For 11 crystals that contain lead we calculated the effective hole mass and effective electron mass with r2SCAN in VASP 6.6.1, and the results are in the table below. These calculations start from structures that had already been relaxed with PBEsol. Keep in mind that the mean atomic mass is worked out from the formula alone.

```
crystal,structure,mean atomic mass (u),hole mass (mₑ),electron mass (mₑ)
GePbB2O6,R-3,40,1.7,0.57
Si20Ge2SnPb,P1,43,0.2,0.28
Mg2CdPbF8,I4/mmm,43,2.6,1.89
Ba2TiPbO6,Fm-3m,63,1.2,0.36
ZrTi2Pb3O9,Cmmm,64,0.5,0.74
La2ZrPbO6,P2_1/c,67,1.7,0.75
WMoPb2O8,I-4,69,1.3,1.15
PbZrO3,P4mm,69,0.6,0.33
ZrSnPb2O6,Cm,72,0.7,0.35
HfSnPb2O6,Pmm2,81,0.7,0.35
TaPb2BiO6,Amm2,90,0.6,0.54
```

The largest effective hole mass in the table belongs to Mg2CdPbF8 (2.6 mₑ), the smallest effective hole mass to Si20Ge2SnPb (0.2 mₑ). There is a rough trend that the effective electron mass is larger where the effective hole mass is larger. The trend breaks for ZrSnPb2O6 and ZrTi2Pb3O9. ZrSnPb2O6 has an effective hole mass of 0.7 mₑ and ZrTi2Pb3O9 one of 0.5 mₑ, yet the effective electron mass is 0.35 mₑ for ZrSnPb2O6 and 0.74 mₑ for ZrTi2Pb3O9, so smaller for ZrSnPb2O6. The mean effective hole mass is 0.5 mₑ for the 3 crystals that contain tin and 1.3 mₑ for all other crystals in the table.